# Gold-doped crystals compared by change in volume per atom, distance to the site's neighbours and substitution energy

Using the unnamed code and the r2SCAN method, we computed the change in volume per atom, distance to the site's neighbours and substitution energy for 18 gold-doped crystals, and the table gathers them in one place.

| crystal | crystal structure | defect | change in volume (%) | mean distance to neighbours (Å) | substitution energy (eV) |
|---|---|---|---|---|---|
| Th3Tl5 | Cmcm | Au-doped, cell of 32 atoms | −0.8 | 3.2516 | −0.78 |
| InAg3 | Cu3Au type | Au-doped, cell of 32 atoms | 0.0 | 2.9631 | −0.29 |
| ScAl | CsCl type | Au-doped, cell of 32 atoms | 0.5 | 2.9148 | −0.47 |
| Al | I4/mmm | Au-doped, cell of 36 atoms | 0.1 | 2.8340 | −0.45 |
| AlPt3 | Cu3Au type | Au-doped, cell of 32 atoms | 0.5 | 2.7819 | 0.67 |
| AlNi | R-3m | Au-doped, +1.6% biaxial strain in the (0001) plane, cell of 32 atoms | 1.1 | 2.7072 | 0.22 |
| AlPd | CsCl type | Au-doped, cell of 32 atoms | 0.7 | 2.6878 | 1.11 |
| Ta2Si | I4/mcm | Au-doped, cell of 24 atoms | 1.8 | 2.6777 | 2.09 |
| AlCu | C2/m | Au-doped, cell of 30 atoms | 1.9 | 2.6591 | 0.00 |
| Co3IrSi4 | R3 | Au-doped, cell of 32 atoms | 1.1 | 2.6332 | 3.02 |
| AlIr | CsCl type | Au-doped, cell of 32 atoms | 1.2 | 2.6301 | 2.46 |
| MnNi | CsCl type | Au-doped, cell of 32 atoms | 2.3 | 2.6267 | 0.71 |
| Cu4Pd | C2/m | Au-doped, cell of 30 atoms | 0.8 | 2.6229 | 0.27 |
| Zn2In2CdO6 | R3m | Au-doped, cell of 44 atoms | 1.2 | 2.2113 | 4.53 |
| SiC | zinc blende | Au-doped, cell of 54 atoms | 1.5 | 2.1210 | 6.35 |
| Cu2GeO4 | I4_1/amd | Au-doped, cell of 28 atoms | 6.0 | 2.0805 | 2.56 |
| SrTiO3 | I4/mcm | Au-doped, cell of 40 atoms | 1.3 | 2.0434 | 11.53 |
| Ta2O5 | Cmmm | Au-doped, cell of 28 atoms | −0.2 | 1.9774 | 13.13 |

- Crystals with a higher substitution energy tend to have a smaller distance to the site's neighbours.
- Compare Au-doped Ta2Si and Au-doped Cu4Pd: the substitution energy is higher for Au-doped Ta2Si (2.09 eV, against 0.27 eV), while the distance to the site's neighbours is larger (2.6777 Å, against 2.6229 Å).
- Of the crystals in the table, 4 contain oxygen. Their mean substitution energy is 7.94 eV, against 1.06 eV for the others.

These defects carry no charge, and their energies are calculated for atoms exchanged with the pure elements.